**Calculated elastic constant C11, minimum optical phonon frequency and elastic constant C12 of crystals of space group P-3m1 that contain tin**

Each row holds one of 9 crystals of space group P-3m1 that contain tin. The columns give the elastic constant C11, minimum optical phonon frequency and elastic constant C12, calculated with PET-OMat-S in UPET.

```json
[
  {"crystal": "MnCo2RuSn2", "C11 (GPa)": 274, "min. optical phonon at Γ (cm⁻¹)": 126.96, "C12 (GPa)": 114.38},
  {"crystal": "Mn2CdSnO6", "C11 (GPa)": 181, "min. optical phonon at Γ (cm⁻¹)": 67.15, "C12 (GPa)": 110.53},
  {"crystal": "Zr4Sn2CN", "C11 (GPa)": 208, "min. optical phonon at Γ (cm⁻¹)": 66.30, "C12 (GPa)": 88.88},
  {"crystal": "Cr4Sn2CN", "C11 (GPa)": 186, "min. optical phonon at Γ (cm⁻¹)": 62.14, "C12 (GPa)": 90.83},
  {"crystal": "CoCu5Sn6", "C11 (GPa)": 111, "min. optical phonon at Γ (cm⁻¹)": 46.38, "C12 (GPa)": 72.66},
  {"crystal": "Ni6Cu2PdSn3", "C11 (GPa)": 239, "min. optical phonon at Γ (cm⁻¹)": 45.97, "C12 (GPa)": 125.73},
  {"crystal": "Ag5AuSn6", "C11 (GPa)": 58, "min. optical phonon at Γ (cm⁻¹)": 26.25, "C12 (GPa)": 67.28},
  {"crystal": "Zn2SnS3", "C11 (GPa)": 102, "min. optical phonon at Γ (cm⁻¹)": -88.75, "C12 (GPa)": 50.95},
  {"crystal": "Hf3Fe6Sn2C", "C11 (GPa)": 125, "min. optical phonon at Γ (cm⁻¹)": -289.86, "C12 (GPa)": 20.25}
]
```

As a rule, a higher elastic constant C12 comes with a higher minimum optical phonon frequency. The trend is clear but not strict. Ni6Cu2PdSn3 and Zr4Sn2CN go against this tendency. Ni6Cu2PdSn3 has the higher elastic constant C12 of the two (125.73 GPa against 88.88 GPa). Yet its minimum optical phonon frequency is lower (45.97 cm⁻¹ against 66.30 cm⁻¹). The highest minimum optical phonon frequency in the table belongs to MnCo2RuSn2, at 126.96 cm⁻¹. The lowest belongs to Hf3Fe6Sn2C, at -289.86 cm⁻¹. A structure with an imaginary phonon frequency is not stable in that form. In the table, such frequencies appear with a negative sign.